Density of states near the Fermi level and substitution energy computed for hydrogen-doped crystals

The table lists the density of states near the Fermi level and substitution energy of 6 hydrogen-doped crystals, as calculated with r2SCAN in VASP.

```json
[
  {"crystal": "ZrHf2N2", "crystal structure": "R3m", "defect": "H-doped, cell of 35 atoms", "DOS within 0.4 eV of the Fermi level (states/eV per atom)": 0.4, "substitution energy (eV)": 3.8},
  {"crystal": "SrCaRu2O6", "crystal structure": "Amm2", "defect": "H-doped, cell of 30 atoms", "DOS within 0.4 eV of the Fermi level (states/eV per atom)": 0.6, "substitution energy (eV)": 3.0},
  {"crystal": "ZrN", "crystal structure": "rock salt", "defect": "H-doped, cell of 32 atoms", "DOS within 0.4 eV of the Fermi level (states/eV per atom)": 0.3, "substitution energy (eV)": 3.0},
  {"crystal": "IrO2", "crystal structure": "P4_2/mnm", "defect": "H-doped, cell of 24 atoms", "DOS within 0.4 eV of the Fermi level (states/eV per atom)": 0.5, "substitution energy (eV)": 2.9},
  {"crystal": "RuO2", "crystal structure": "P4_2/mnm", "defect": "H-doped, cell of 24 atoms", "DOS within 0.4 eV of the Fermi level (states/eV per atom)": 0.6, "substitution energy (eV)": 2.7},
  {"crystal": "Zr2Ti2CN3", "crystal structure": "R-3m", "defect": "H-doped, cell of 32 atoms", "DOS within 0.4 eV of the Fermi level (states/eV per atom)": 0.3, "substitution energy (eV)": 2.6}
]
```

For these crystals, the density of states near the Fermi level shows no clear dependence on the substitution energy. A mean density of states near the Fermi level of 0.6 states/eV per atom is found for the 3 crystals that contain oxygen, compared with 0.3 states/eV per atom for the rest. The defects are neutral, and their energies refer to atoms exchanged with the pure elements.